### Lattice parameter c and lattice parameter b for a set of crystals of space group Pmmm that contain oxygen

The table lists the lattice parameter c and lattice parameter b of 6 crystals of space group Pmmm that contain oxygen, calculated with PW91 in VASP.

```
crystal     c (Å)   b (Å)
SrCaTiSnO6   5.66  5.6427
ZrHfSiGeO8   6.68  6.5562
SrTiSnPbO6   5.70  5.6863
ZrSiGe2O8    6.50  6.4909
ZrHf2SiO8    6.77  6.6510
BaSrTiSnO6   5.75  5.7339
```

The order by lattice parameter b and the order by lattice parameter c agree without exception.